Using VASP with PBEsol, the density of states near the Fermi level and density of states at the Fermi level were calculated for 7 crystals with the zinc-blende structure, and the results are gathered in the table.

```json
[
  {"crystal": "WC", "DOS within 0.2 eV of the Fermi level (states/eV per atom)": 0.49, "DOS at the Fermi level (states/eV per atom)": 0.493},
  {"crystal": "PdSi", "DOS within 0.2 eV of the Fermi level (states/eV per atom)": 0.43, "DOS at the Fermi level (states/eV per atom)": 0.435},
  {"crystal": "TaC", "DOS within 0.2 eV of the Fermi level (states/eV per atom)": 0.36, "DOS at the Fermi level (states/eV per atom)": 0.358},
  {"crystal": "HfN", "DOS within 0.2 eV of the Fermi level (states/eV per atom)": 0.32, "DOS at the Fermi level (states/eV per atom)": 0.318},
  {"crystal": "GePb", "DOS within 0.2 eV of the Fermi level (states/eV per atom)": 0.17, "DOS at the Fermi level (states/eV per atom)": 0.167},
  {"crystal": "InBi", "DOS within 0.2 eV of the Fermi level (states/eV per atom)": 0.10, "DOS at the Fermi level (states/eV per atom)": 0.091},
  {"crystal": "GeSn", "DOS within 0.2 eV of the Fermi level (states/eV per atom)": 0.05, "DOS at the Fermi level (states/eV per atom)": 0.040}
]
```

Every crystal holds the same place in the order by density of states near the Fermi level as in the order by density of states at the Fermi level.